**Results for crystals that contain nickel: Fermi velocity, maximum atomic spin moment and density of states near the Fermi level**

This table collects calculated Fermi velocity, maximum atomic spin moment and density of states near the Fermi level for 8 crystals that contain nickel, obtained with PBE in CP2K 2026.2. The mean atomic mass requires no calculation beyond the formula itself.

```
crystal             mean atomic mass (u)  mean Fermi velocity (×10⁵ m/s)  max. spin moment of an atom (μB)  DOS within 0.2 eV of the Fermi level (states/eV per atom)
NiPt (P-3m1)                         127                             2.3                              0.83                                                      1.913
Ni3Au (Cu3Au type)                    93                             2.2                              0.58                                                      1.677
Ni2Pd (CdI2 type)                     75                             2.6                              0.75                                                      1.615
NiPd (C2/m)                           83                             2.4                              0.91                                                      1.479
MnNi3 (Cu3Au type)                    58                             2.7                              3.55                                                      0.839
CaNiPI (R3m)                          64                             2.3                              0.20                                                      0.820
FeNi3 (Cu3Au type)                    58                             3.2                              3.12                                                      0.720
MnFeNi2 (P4/mmm)                      57                             3.9                              3.71                                                      0.714
```

Where the density of states near the Fermi level is higher, the mean atomic mass is usually higher too. Ni2Pd has a higher density of states near the Fermi level than NiPd (1.615 states/eV per atom against 1.479 states/eV per atom), yet its mean atomic mass is lower: 75 u against 83 u. Of all entries, NiPt has the highest density of states near the Fermi level, 1.913 states/eV per atom, and MnFeNi2 the lowest, 0.714 states/eV per atom.